Crystals that contain zinc: maximum zone-centre phonon frequency without LO shift and effective hole mass

This table contains the maximum zone-centre phonon frequency without LO shift and effective hole mass of 7 crystals that contain zinc. All values were obtained from calculations with PBE in GPAW.

| crystal | max. phonon at Γ, no LO shift (cm⁻¹) | hole mass (mₑ) |
|---|---|---|
| MgZnO2 (P3m1) | 515 | 0.824 |
| ZnIn2Se4 (I-4) | 203 | 0.266 |
| ZnHgS2 (P6_3mc) | 317 | 0.182 |
| Zn2TeS (P3m1) | 282 | 0.225 |
| Zn3Be3Se2S4 (Cm) | 564 | 0.426 |
| ZnS (P6_3mc) | 327 | 0.397 |
| ZnCd3Se4 (P-43m) | 182 | 0.166 |

- A tendency can be observed for the effective hole mass to be larger in crystals whose maximum zone-centre phonon frequency without LO shift is higher, though not without exceptions.
- Compared with ZnIn2Se4, ZnHgS2 has the higher maximum zone-centre phonon frequency without LO shift (317 cm⁻¹ against 203 cm⁻¹) and nevertheless the smaller effective hole mass (0.182 mₑ against 0.266 mₑ), contrary to the tendency.
- The largest effective hole mass in the table belongs to MgZnO2, at 0.824 mₑ, while the smallest is that of ZnCd3Se4, at 0.166 mₑ.